# Shear modulus, bulk modulus and density for a set of crystals that contain beryllium

We calculated the shear modulus, bulk modulus and density of 9 crystals that contain beryllium. The method was PBEsol, and the program was the unnamed code. The results fill the table below.

| crystal | structure | shear modulus (GPa) | bulk modulus (GPa) | density (g/cm³) |
|---|---|---|---|---|
| Be4SO3 | P-43m | 113.9 | 168 | 2.8 |
| Be3Ni | Cu3Au type | 76.5 | 160 | 4.3 |
| CaBeO4 | P2_1/c | 58.0 | 135 | 3.4 |
| Be4HgSe4S | Imm2 | 41.3 | 75 | 5.3 |
| MgBe4Se4S | Imm2 | 39.9 | 74 | 3.8 |
| MgBeSi2As4 | I-4 | 38.4 | 71 | 3.8 |
| Zn4BeTe2Se3 | Imm2 | 29.2 | 61 | 5.4 |
| ZnBe2CdTe3Se | Cm | 28.2 | 55 | 5.5 |
| Mg3Be2CdTe6 | Cm | 16.8 | 43 | 4.6 |

As a rule, the density goes down as the bulk modulus goes up. It is a tendency, not a law. The tendency does not hold for Be4HgSe4S and MgBeSi2As4. With 75 GPa against 71 GPa, Be4HgSe4S has the higher bulk modulus, but with 5.3 g/cm³ against 3.8 g/cm³, its density is higher. Group the crystals by whether they contain tellurium. The 3 that do have a mean density of 5.2 g/cm³. The others have 3.9 g/cm³. Similar bulk modulus does not mean similar density. Be4HgSe4S and MgBe4Se4S show this, with a bulk modulus of 75 GPa and 74 GPa but a density of 5.3 g/cm³ and 3.8 g/cm³. At the top for density stands ZnBe2CdTe3Se, with 5.5 g/cm³. At the bottom stands Be4SO3, with 2.8 g/cm³.